Collected here are the bulk modulus, Poisson's ratio and volume per atom of 14 crystals that contain palladium, as obtained from MACE-MPA-0 calculations in MACE.

```json
[
  {"crystal": "Co4Pd", "structure": "C2/m", "bulk modulus (GPa)": 184, "Poisson's ratio": 0.282, "volume per atom (Å³)": 11.962},
  {"crystal": "MnFePd", "structure": "I4mm", "bulk modulus (GPa)": 111, "Poisson's ratio": 0.296, "volume per atom (Å³)": 13.774},
  {"crystal": "Fe3Ni5PdPt3", "structure": "Pmmm", "bulk modulus (GPa)": 209, "Poisson's ratio": 0.316, "volume per atom (Å³)": 12.970},
  {"crystal": "SrPdPt4", "structure": "P-6m2", "bulk modulus (GPa)": 148, "Poisson's ratio": 0.325, "volume per atom (Å³)": 19.079},
  {"crystal": "Pd3PtSi2Ge2", "structure": "Pm", "bulk modulus (GPa)": 131, "Poisson's ratio": 0.334, "volume per atom (Å³)": 15.661},
  {"crystal": "ZrTi3Pd4Sn4", "structure": "P-43m", "bulk modulus (GPa)": 108, "Poisson's ratio": 0.340, "volume per atom (Å³)": 20.396},
  {"crystal": "Pd3Pt", "structure": "Cu3Au type", "bulk modulus (GPa)": 175, "Poisson's ratio": 0.355, "volume per atom (Å³)": 15.422},
  {"crystal": "Pd6Si2Ge", "structure": "P-6", "bulk modulus (GPa)": 161, "Poisson's ratio": 0.362, "volume per atom (Å³)": 14.789},
  {"crystal": "TiPdPt2", "structure": "P4mm", "bulk modulus (GPa)": 205, "Poisson's ratio": 0.368, "volume per atom (Å³)": 15.474},
  {"crystal": "PdPt5Sn8", "structure": "P2/m", "bulk modulus (GPa)": 98, "Poisson's ratio": 0.371, "volume per atom (Å³)": 21.867},
  {"crystal": "Au3Pd5Sn8", "structure": "Pm", "bulk modulus (GPa)": 84, "Poisson's ratio": 0.379, "volume per atom (Å³)": 21.883},
  {"crystal": "CoPdB", "structure": "Ima2", "bulk modulus (GPa)": 208, "Poisson's ratio": 0.381, "volume per atom (Å³)": 10.340},
  {"crystal": "LiInAgPd", "structure": "F-43m", "bulk modulus (GPa)": 77, "Poisson's ratio": 0.387, "volume per atom (Å³)": 17.120},
  {"crystal": "Ti2PdPt", "structure": "Pmm2", "bulk modulus (GPa)": 168, "Poisson's ratio": 0.390, "volume per atom (Å³)": 15.593}
]
```

In most cases, a crystal with a larger volume per atom has a lower bulk modulus. An exception to the tendency is found in Ti2PdPt and MnFePd, where the volume per atom is larger for Ti2PdPt (15.593 Å³ versus 13.774 Å³) while the bulk modulus of Ti2PdPt is higher (168 GPa versus 111 GPa). Another counterexample is provided by ZrTi3Pd4Sn4 and LiInAgPd. With 20.396 Å³, ZrTi3Pd4Sn4 has a larger volume per atom than LiInAgPd, which has 17.120 Å³, but the bulk modulus of ZrTi3Pd4Sn4, 108 GPa, is higher than that of LiInAgPd, 77 GPa. Pd3PtSi2Ge2 and TiPdPt2 have nearly the same volume per atom, 15.661 Å³ and 15.474 Å³, but clearly different bulk modulus, 131 GPa and 205 GPa. Averaged over the 3 crystals that contain tin, the volume per atom is 21.382 Å³. For the remaining crystals the mean is 14.744 Å³.